# Density, density of states near the Fermi level and volume per atom of crystals of three elements

For this exercise I calculated the density, density of states near the Fermi level and volume per atom of 11 crystals of three elements with optB88-vdW, running VASP, and collected the results in the table below. Unlike the other columns, the mean atomic mass needs no calculation beyond the formula.

```
crystal   structure  density (g/cm³)  mean atomic mass (u)  DOS within 0.2 eV of the Fermi level (states/eV per atom)  volume per atom (Å³)
TiWC           P3m1            10.71                  81.2                                                        0.4                12.596
AlNiCu2        P2/m             7.28                  53.2                                                        0.4                12.135
ZrVC2          R-3m             6.29                  41.5                                                        0.5                10.965
MgCu3O4      P4/mmm             6.10                  34.9                                                        0.6                 9.486
LaRhSi3        I4mm             5.90                  65.2                                                        0.4                18.351
SiGeSn         P3m1             4.53                  73.1                                                        0.1                26.830
SiGe2C        P-4m2             4.49                  46.3                                                        0.1                17.132
ZrTiSi4        F222             4.42                  41.9                                                        0.4                15.733
SrCd2S3        Cmmm             4.36                  68.1                                                        0.1                25.944
Si5Ge2C3       P3m1             3.80                  32.2                                                        0.2                14.076
Li6GaCu       P-6m2             2.28                  21.9                                                        0.4                15.915
```

The volume per atom ranges from 9.486 Å³ for MgCu3O4 up to 26.830 Å³ for SiGeSn. Crystals with a higher density of states near the Fermi level mostly have a smaller volume per atom. There are exceptions, such as LaRhSi3 and Si5Ge2C3: LaRhSi3 has the higher density of states near the Fermi level (0.4 states/eV per atom against 0.2 states/eV per atom), yet its volume per atom is larger (18.351 Å³ against 14.076 Å³). If I take only the 3 crystals that contain copper, the mean volume per atom is 12.512 Å³. Without them it is 17.703 Å³.